## Computed formation energy, Young's modulus and density: crystals of 5 elements

Below are formation energy, Young's modulus and density of 18 crystals of 5 elements. All values were calculated with MACE-MPA-0+D3(BJ) in MACE.

| crystal | structure | formation energy (eV/atom) | Young's modulus (GPa) | density (g/cm³) |
|---|---|---|---|---|
| BaSrHfTiO6 | P4/mmm | -3.47 | 260.3 | 6.808 |
| BaZrHfSnO6 | Fmm2 | -3.11 | 164.8 | 6.957 |
| LiScNbAlO6 | Pm | -2.98 | 127.4 | 3.602 |
| SrLi2TaNbO7 | P4/mmm | -2.91 | 181.8 | 5.597 |
| Ba4HfSnPb2O12 | I4/mmm | -2.48 | 180.1 | 7.887 |
| MgAlGa3CdO8 | R3m | -2.30 | 173.3 | 5.467 |
| Mg2Zn2SiSnO8 | Imm2 | -2.29 | 168.4 | 5.005 |
| YBiSbBrO4 | I4/mmm | -2.28 | 114.2 | 7.055 |
| Al2GaInCu4O8 | P2/m | -1.75 | 149.3 | 5.684 |
| Lu2AlGaIn2N6 | Pm | -0.87 | 276.9 | 9.256 |
| Mg2Cd6TeSe4S3 | Cm | -0.75 | 36.0 | 4.768 |
| Mg2Cd6Te3Se4S | Cm | -0.63 | 34.6 | 5.009 |
| ZnCd3TeSe2S | Cm | -0.55 | 38.9 | 5.401 |
| Al3GaIn4As2P6 | Pm | -0.30 | 77.4 | 4.178 |
| Bi3Sb3Te6SeS2 | Cm | -0.28 | 46.6 | 6.928 |
| Al2GaIn5Sb2P6 | Pm | -0.18 | 59.4 | 4.600 |
| In2Tl2CdAs4Se | R3m | -0.11 | 38.0 | 6.368 |
| AlIn3B2As4P2 | C2 | 0.04 | 71.8 | 4.859 |

The highest Young's modulus belongs to Lu2AlGaIn2N6 (276.9 GPa), the lowest to Mg2Cd6Te3Se4S (34.6 GPa). The Young's modulus and the formation energy tend to move in opposite directions: a higher Young's modulus mostly comes with a lower formation energy. An exception: Lu2AlGaIn2N6 has a higher Young's modulus than LiScNbAlO6 (276.9 GPa against 127.4 GPa), while its formation energy is higher (-0.87 eV/atom against -2.98 eV/atom).